For 9 point defects in crystals that contain carbon, the table reports the density of states near the Fermi level and change in volume per atom. These are calculated values: VASP was used with r2SCAN throughout.

<table>
<tr><th>crystal</th><th>crystal structure</th><th>defect</th><th>DOS within 0.4 eV of the Fermi level (states/eV per atom)</th><th>change in volume (%)</th></tr>
<tr><td>Hf2Ti2CN3</td><td>P4/mmm</td><td>O-doped, cell of 32 atoms</td><td>0.365</td><td>0.0</td></tr>
<tr><td>Nb3V2CN4</td><td>Amm2</td><td>12.5% B</td><td>0.490</td><td>1.8</td></tr>
<tr><td>Hf3W3C5</td><td>Cm</td><td>11.1% Ta</td><td>0.346</td><td>-0.7</td></tr>
<tr><td>Zr5C2N3</td><td>R-3m</td><td>20% Hf</td><td>0.238</td><td>-0.9</td></tr>
<tr><td>Ti2InC</td><td>P6_3/mmc</td><td>12.5% Ag</td><td>0.418</td><td>-0.5</td></tr>
<tr><td>Hf2InC</td><td>P6_3/mmc</td><td>25% Ta</td><td>0.301</td><td>-3.4</td></tr>
<tr><td>TaNbC2</td><td>P-6m2</td><td>25% Hf</td><td>0.634</td><td>1.5</td></tr>
<tr><td>Nb2AsC</td><td>P6_3/mmc</td><td>25% B</td><td>0.301</td><td>0.8</td></tr>
<tr><td>Hf6CN3</td><td>Pm</td><td>16.7% Zr</td><td>0.392</td><td>0.9</td></tr>
</table>

The change in volume per atom ranges from -3.4 % for Hf2InC with 25% Ta to 1.8 % for Nb3V2CN4 with 12.5% B. As a general tendency, the density of states near the Fermi level is higher where the change in volume per atom is larger. Compare Nb2AsC with 25% B with Ti2InC with 12.5% Ag. Although Nb2AsC with 25% B has the larger change in volume per atom (0.8 %, against -0.5 % for Ti2InC with 12.5% Ag), its density of states near the Fermi level of 0.301 states/eV per atom is lower than the 0.418 states/eV per atom of Ti2InC with 12.5% Ag. Among the crystals, 3 contain niobium. Their mean change in volume per atom is 1.4 %, compared with -0.8 % for the others.